### Point defects in crystals that contain germanium: calculated maximum shift of a host atom, defect formation energy and outward shift of the neighbours

For 14 point defects in crystals that contain germanium, the maximum shift of a host atom, defect formation energy and outward shift of the neighbours were calculated in GPAW at the PBEsol level and are listed below.

| crystal | crystal structure | defect | max. shift of a host atom (Å) | defect formation energy (eV) | mean outward shift of neighbours (Å) |
|---|---|---|---|---|---|
| W4Si5Ge3 | Pm | W vacancy (site 4 of 4), cell of 23 atoms | 0.157 | 2.316 | -0.05 |
| Ge6TeSe2S3 | P3m1 | Te-on-Se antisite (site 1 of 2), cell of 36 atoms | 0.130 | 0.483 | 0.09 |
| Si5Ge3 | P3m1 | Ge vacancy (site 1 of 3), cell of 31 atoms | 0.303 | 3.136 | -0.17 |
| Si3Ge2 | R3m | Si vacancy (site 3 of 6), cell of 29 atoms | 1.685 | 3.348 | -0.54 |
| Si5Ge7 | Cm | Si vacancy (site 1 of 5), cell of 35 atoms | 0.478 | 2.579 | -0.31 |
| Ge3N4 | P31c | Ge vacancy (site 1 of 2), cell of 27 atoms | 0.545 | 9.209 | 0.09 |
| Si5GeSnC5 | Cm | C vacancy (site 3 of 3), cell of 35 atoms | 0.399 | 0.187 | 0.06 |
| GaGeTe | – | Ge vacancy, sheet, cell of 23 atoms | 1.144 | 1.905 | -0.47 |
| Si4Ge5Sn | R3m | Si vacancy (site 2 of 4), cell of 29 atoms | 0.425 | 2.478 | -0.29 |
| Si3Ge3C | Cm | Si vacancy (site 6 of 6), cell of 27 atoms | 0.664 | 1.772 | -0.38 |
| Si3Ge | Pmn2_1 | Ge vacancy, +1.5% biaxial strain in the (001) plane, cell of 31 atoms | 0.252 | 3.815 | -0.21 |
| Si4Ge3Sn | Cm | Sn vacancy, cell of 31 atoms | 0.578 | 2.305 | -0.43 |
| Si2Ge2Sn | Cm | Si-on-Ge antisite (next to 3 Si and 1 Sn), cell of 30 atoms | 0.041 | 0.062 | -0.04 |
| Si15Ge | Amm2 | Si vacancy (site 7 of 8), cell of 31 atoms | 0.271 | 3.280 | -0.22 |

By and large, outward shift of the neighbours decreases as maximum shift of a host atom increases across these crystals. One exception: the Ge vacancy in Ge3N4 has the larger maximum shift of a host atom (0.545 Å against 0.252 Å for the Ge vacancy in Si3Ge), yet its outward shift of the neighbours (0.09 Å) is larger than that of the Ge vacancy in Si3Ge (-0.21 Å). All defects are taken as neutral. Their energies refer to atoms exchanged with the pure elements.